Elastic constants C12 across crystals of three elements

We calculated the elastic constants C12 of 7 crystals of three elements with PBE, using VASP 6.6.1, and collect the values below. No calculation was needed for the mean atomic mass, which follows from the formula.

| crystal | structure | mean atomic mass (u) | C12 (GPa) |
|---|---|---|---|
| ScTlTe2 | R-3m | 126.1 | 17 |
| YBiO4 | I4_1/amd | 60.3 | 46 |
| Sc2PBr3 | P4/mmm | 60.1 | 25 |
| CsKF2 | P4/mmm | 52.5 | 20 |
| AlCoCu | I4mm | 49.8 | 123 |
| Y3GaN4 | P-43m | 49.1 | 104 |
| Mg2ZrO4 | spinel | 29.1 | 116 |

- Crystals with a higher mean atomic mass mostly have a lower elastic constant C12.
- YBiO4 and CsKF2 go against this tendency. YBiO4 has the higher mean atomic mass (60.3 u against 52.5 u), yet its elastic constant C12, 46 GPa, is higher than that of CsKF2, 20 GPa.
- At the top of the elastic constant C12 range stands AlCoCu with 123 GPa. At the bottom stands ScTlTe2 with 17 GPa.